Point defects in crystals that contain silicon, calculated density of states near the Fermi level and change in volume per atom

The table lists the density of states near the Fermi level and change in volume per atom of 18 point defects in crystals that contain silicon, calculated with PBEsol in VASP 6.6.1.

| crystal | crystal structure | defect | DOS within 0.4 eV of the Fermi level (states/eV per atom) | change in volume (%) |
|---|---|---|---|---|
| CoNiSi | half-Heusler | Bi-doped, cell of 24 atoms | 1.3 | 4.4 |
| V3Si | Pm-3n | Mo-doped, cell of 32 atoms | 1.2 | 0.6 |
| Ti4AlSi3 | I4/mmm | 6.25% Ta | 0.6 | 0.4 |
| MoSiC2 | P-4m2 | 12.5% B | 0.5 | 1.5 |
| VSi2 | P6_222 | 5.56% Ge | 0.5 | 0.8 |
| Hf2SiAs3 | P-4m2 | Pb-doped, cell of 24 atoms | 0.3 | 2.5 |
| SrSi2 | I4_1/amd | Ca-doped, cell of 30 atoms | 0.3 | -0.9 |
| HfTi3Si8 | Amm2 | Zn-doped, cell of 36 atoms | 0.3 | 0.2 |
| PdPtSi2 | Pmn2_1 | 6.25% Ga | 0.2 | 0.3 |
| NiIrSi2 | Pmn2_1 | 25% Cu | 0.2 | -1.4 |
| CoWSi4 | P4/mmm | Mn-doped, cell of 24 atoms | 0.2 | 0.0 |
| CoNiSi4 | P4/mmm | In-doped, −1% biaxial strain in the (001) plane, cell of 24 atoms | 0.2 | 2.5 |
| CaAl2Si2 | P-3m1 | In-doped, cell of 30 atoms | 0.2 | 1.9 |
| Si5Ge2C3 | Cm | Ga-doped, cell of 30 atoms | 0.2 | 1.5 |
| WMoSi3Ge | P4mm | Sb-doped, cell of 24 atoms | 0.2 | 2.3 |
| Si6GeC5 | Cm | 8.33% Sb | 0.2 | 4.1 |
| Si5C | P2/m | B-doped, cell of 24 atoms | 0.2 | 1.1 |
| Si3Ge4Sn | P3m1 | Bi-doped, cell of 32 atoms | 0.2 | 0.8 |

There is no clear relation between the density of states near the Fermi level and the change in volume per atom of these crystals. Range of the change in volume per atom: from -1.4 % for NiIrSi2 with 25% Cu to 4.4 % for Bi-doped CoNiSi.